### Crystals of space group C222 that contain oxygen and their formation energy, maximum zone-centre phonon frequency without LO shift and lattice parameter b

We report the formation energy, maximum zone-centre phonon frequency without LO shift and lattice parameter b of 12 crystals of space group C222 that contain oxygen. The values were obtained from MACE-MPA-0+D3(BJ) calculations in MACE.

| crystal | formation energy (eV/atom) | max. phonon at Γ, no LO shift (cm⁻¹) | b (Å) |
|---|---|---|---|
| Zr2HfSnO8 | -3.14 | 721.40 | 10.694 |
| Zr3HfO8 | -3.58 | 704.59 | 10.684 |
| Zr3TiO8 | -3.42 | 755.22 | 10.508 |
| Zr3GeO8 | -3.05 | 772.40 | 10.461 |
| Ti2SnO6 | -2.54 | 880.70 | 10.222 |
| Zr2GeO6 | -2.70 | 874.27 | 10.187 |
| Zr2HfSiO8 | -3.32 | 813.34 | 10.177 |
| Hf2GeO6 | -2.85 | 904.16 | 10.063 |
| Ge2SnO6 | -1.65 | 925.34 | 9.745 |
| Ti2GeO6 | -2.66 | 936.42 | 9.679 |
| Ge2CO6 | -1.42 | 1081.05 | 8.622 |
| Si2CO6 | -2.24 | 1221.44 | 8.192 |

Across the table, the lattice parameter b spans from 8.192 Å for Si2CO6 up to 10.694 Å for Zr2HfSnO8. On the whole, the maximum zone-centre phonon frequency without LO shift and the lattice parameter b move in opposite directions, with a higher maximum zone-centre phonon frequency without LO shift mostly matching a smaller lattice parameter b. Ti2SnO6 and Zr2HfSiO8 run against this tendency. Ti2SnO6 has the higher maximum zone-centre phonon frequency without LO shift of the two (880.70 cm⁻¹ against 813.34 cm⁻¹), yet its lattice parameter b is larger (10.222 Å against 10.177 Å). Along Ti2GeO6 9.679 Å, Zr2GeO6 10.187 Å, Hf2GeO6 10.063 Å, where only one element changes down a group, the lattice parameter b goes up at some steps and down at others.